## Ionisation energy, electron affinity and minimum direct gap: results for films that contain zirconium

This table covers 13 films that contain zirconium. Listed are ionisation energy, electron affinity and minimum direct gap, calculated at the PBE0@PBE level with GPAW. Geometries come from an earlier relaxation with PBEsol.

\begin{tabular}{lrrrrr}
\hline
crystal & crystal structure & film & ionisation energy (eV) & electron affinity (eV) & minimum direct gap (eV) \\
\hline
Ca2ZrSnS6(010) & P2\_1/c & 10.5 Å & 7.048 & 4.52 & 2.58 \\
Zr3S2O4(001) & – & 8 Å, S at the surface & 7.679 & 4.28 & 3.87 \\
Zr3Se2O4(001) & – & 8 Å, Se at the surface & 6.720 & 4.15 & 2.98 \\
ZrGeSO3(001) & – & 10 Å, S at the surface & 6.953 & 3.91 & 3.53 \\
ZrGeSeO3(001) & – & 10 Å, Se at the surface & 5.556 & 3.55 & 2.49 \\
ZrSiC2(11-20) & P3m1 & 6.6 Å & 4.579 & 3.04 & 1.54 \\
ZrS2(010) & P2\_1/c & 6.3 Å & 5.204 & 2.71 & 2.75 \\
ZrGeO4(001) & I4\_1/a & 7.9 Å & 9.200 & 2.60 & 6.73 \\
ZrSiO4(110) & I4\_1/amd & 9.4 Å & 9.489 & 2.34 & 7.16 \\
Zr4HfO10(101) & I4/m & 8.5 Å & 7.916 & 1.40 & 6.69 \\
ZrHfO4(110) & I4\_1/a & 5.4 Å & 6.819 & 1.33 & 5.49 \\
ZrO2(100) & P4\_2/nmc & 14.3 Å & 7.307 & 1.17 & 6.20 \\
BaSrZr2O6(100) & I-42m & 5.8 Å & 6.639 & 0.83 & 5.92 \\
\hline
\end{tabular}

At the top of the ionisation energy range is ZrSiO4(110) with 9.489 eV. At the bottom is ZrSiC2(11-20) with 4.579 eV. Crystals with a larger minimum direct gap mostly have a higher ionisation energy as well. The tendency does not hold for BaSrZr2O6(100) and Ca2ZrSnS6(010). With minimum direct gap values of 5.92 eV and 2.58 eV, the ionisation energy of BaSrZr2O6(100) is lower: 6.639 eV against 7.048 eV. Of the crystals, 10 contain oxygen. Their ionisation energy averages 7.428 eV, against 5.610 eV for the remainder.